Using PET-OMAD-S as implemented in UPET, we computed the density and estimated Vickers hardness of 11 crystals of space group R3m that contain phosphorus. The table below summarizes these values.

```
crystal     density (g/cm³)  estimated Vickers hardness (GPa)
Al5SbAs2P2            3.389                              5.11
GaIn3As2P2            5.104                              4.35
AlBP2                 2.624                              9.56
Al2In3P4N             4.205                              5.32
Ga8SbP5N2             4.794                              5.58
AlIn3As2P2            4.759                              4.40
AlGa2In2P5            4.109                              5.49
In7SbAs5P             5.505                              3.71
B5P3N2                3.127                             22.90
B5SbAsP3              4.340                             15.80
Ga2In2Sb3P            5.456                              3.17
```

Crystals with a higher density tend to have a lower estimated Vickers hardness. Compare Ga8SbP5N2 with Al5SbAs2P2. The density is higher for Ga8SbP5N2 (4.794 g/cm³ against 3.389 g/cm³), but the estimated Vickers hardness of Ga8SbP5N2 is higher (5.58 GPa against 5.11 GPa). The values of the density span from 2.624 g/cm³, found for AlBP2, to 5.505 g/cm³, found for In7SbAs5P. Averaged over the 3 crystals that contain boron, the density is 3.364 g/cm³, compared with 4.665 g/cm³ for the remaining ones.